Results for point defects in crystals that contain boron: maximum gap near the Fermi level and maximum atomic spin moment

We calculate the maximum gap near the Fermi level and maximum atomic spin moment of 9 point defects in crystals that contain boron with PBEsol, using GPAW, and collect the results in the table below.

```
crystal  crystal structure                              defect  max. gap near the Fermi level (eV)  max. spin moment of an atom (μB)
LuBO3                 R-3c                            16.7% Cl                                 2.6                              0.10
BP                wurtzite         P vacancy, cell of 47 atoms                                 0.9                              0.10
B2O3                P3_121    B interstitial, cell of 46 atoms                                 1.8                              0.10
AlBN2                   Pm        Al vacancy, cell of 31 atoms                                 1.1                              0.11
BPO4                   I-4          Si-doped, cell of 30 atoms                                 6.9                              0.12
Al5BN6                  R3          Pb-doped, cell of 48 atoms                                 1.8                              0.13
ScBO3                 R-3c                              25% Sn                                 2.3                              0.27
CrBO3                 R-3c    O interstitial, cell of 41 atoms                                 1.3                              2.72
FeBO3                 R-3c  B-on-Fe antisite, cell of 40 atoms                                 0.7                              3.82
```

We find no clear connection between the maximum gap near the Fermi level and the maximum atomic spin moment here. Among the crystals, Si-doped BPO4 reaches the largest maximum gap near the Fermi level with 6.9 eV, while the B-on-Fe antisite in FeBO3 shows the smallest maximum gap near the Fermi level with 0.7 eV.